## Net spin moment per atom and degree of spin polarisation near the Fermi level for a set of crystals of four elements

This table lists the net spin moment per atom and degree of spin polarisation near the Fermi level of 6 crystals of four elements, which I calculated with r2SCAN in VASP 6.6.1. The geometries were relaxed with PBE in a separate step before I ran these calculations. The mean atomic mass follows from the chemical formula alone, so it is not a computed result.

```
crystal,net moment per atom (μB),degree of spin polarisation (%),mean atomic mass (u)
Fe2CoNi3Pd2 (Pmm2),1.39,35.91,69.9
MnCoNi3Pd3 (P-4m2),1.17,69.34,76.2
CrFeBSb (Pmn2_1),1.06,6.14,60.1
NbVWO6 (Cm),0.27,41.14,47.1
TiAlGa2P4 (Pm),0.12,83.26,42.3
La2RuBiO6 (R3),0.10,99.99,68.4
```

The net spin moment per atom is largest for Fe2CoNi3Pd2, at 1.39 μB, and smallest for La2RuBiO6, at 0.10 μB. On the whole, a larger net spin moment per atom goes with a lower degree of spin polarisation near the Fermi level in this table. Compare Fe2CoNi3Pd2 with CrFeBSb. With 1.39 μB against 1.06 μB, Fe2CoNi3Pd2 has a larger net spin moment per atom, yet its degree of spin polarisation near the Fermi level of 35.91 % is higher than the 6.14 % of CrFeBSb. Some of the crystals in this data set exist only on paper, and calculations like these do not show which of them can be made.